Results for point defects in crystals that contain oxygen: distance to the site's neighbours, change in volume per atom and maximum gap near the Fermi level

Listed below are the distance to the site's neighbours, change in volume per atom and maximum gap near the Fermi level of 18 point defects in crystals that contain oxygen, as calculated with PBE using VASP.

<table>
<tr><th>crystal</th><th>crystal structure</th><th>defect</th><th>mean distance to neighbours (Å)</th><th>change in volume (%)</th><th>max. gap near the Fermi level (eV)</th></tr>
<tr><td>ZrTi3O8</td><td>C222</td><td>As-doped, cell of 36 atoms</td><td>2.541</td><td>5.75</td><td>0.6</td></tr>
<tr><td>HfSi3O8</td><td>P2/m</td><td>12.5% N</td><td>2.003</td><td>1.22</td><td>0.9</td></tr>
<tr><td>SrCu2O2</td><td>I4_1/amd</td><td>12.5% F</td><td>2.499</td><td>2.26</td><td>0.9</td></tr>
<tr><td>TiO2</td><td>I4_1/amd</td><td>N-doped, cell of 30 atoms</td><td>2.006</td><td>0.42</td><td>1.0</td></tr>
<tr><td>HfO2</td><td>P4_2/nmc</td><td>25% N, +1% biaxial strain in the (001) plane</td><td>2.150</td><td>1.26</td><td>1.9</td></tr>
<tr><td>BaO2</td><td>I4/mmm</td><td>Lu-doped, cell of 24 atoms</td><td>2.581</td><td>−1.00</td><td>2.0</td></tr>
<tr><td>BaLaGaO4</td><td>P2_12_12_1</td><td>Ge-doped, cell of 28 atoms</td><td>1.917</td><td>−0.35</td><td>2.1</td></tr>
<tr><td>Ta2O5</td><td>Cmmm</td><td>5% F</td><td>2.236</td><td>0.90</td><td>2.3</td></tr>
<tr><td>Al2Ga2SiO8</td><td>C2/m</td><td>Ge-doped, cell of 26 atoms</td><td>1.905</td><td>1.49</td><td>2.4</td></tr>
<tr><td>Si3GeO8</td><td>Pmmm</td><td>6.25% Cl</td><td>2.168</td><td>10.30</td><td>2.4</td></tr>
<tr><td>Si2N2O</td><td>Cmc2_1</td><td>Se-doped, cell of 30 atoms</td><td>2.346</td><td>3.41</td><td>2.5</td></tr>
<tr><td>BaTiO3</td><td>R3m</td><td>Cs-doped, −1.6% biaxial strain in the (0001) plane, cell of 35 atoms</td><td>2.929</td><td>0.64</td><td>2.5</td></tr>
<tr><td>MgH2SeO5</td><td>C2/c</td><td>Te-doped, cell of 36 atoms</td><td>1.838</td><td>2.55</td><td>2.9</td></tr>
<tr><td>TiSi2O6</td><td>C222</td><td>Bi-doped, cell of 36 atoms</td><td>2.127</td><td>2.20</td><td>2.9</td></tr>
<tr><td>Ba2ZrSnO6</td><td>Fm-3m</td><td>In-doped, cell of 40 atoms</td><td>2.166</td><td>0.81</td><td>2.9</td></tr>
<tr><td>TaAlO4</td><td>Pbcn</td><td>6.25% Cl</td><td>2.393</td><td>4.55</td><td>3.2</td></tr>
<tr><td>SiO2</td><td>C2</td><td>12.5% Ag</td><td>1.981</td><td>−1.91</td><td>3.6</td></tr>
<tr><td>LuTaO4</td><td>C2/c</td><td>Sr-doped, cell of 24 atoms</td><td>2.506</td><td>4.51</td><td>4.2</td></tr>
</table>

Within this set, the maximum gaps near the Fermi level and distances to the site's neighbours show no evident correlation. The 3 crystals that contain tantalum have a mean maximum gap near the Fermi level of 3.2 eV, whereas the mean for the remaining crystals is 2.1 eV.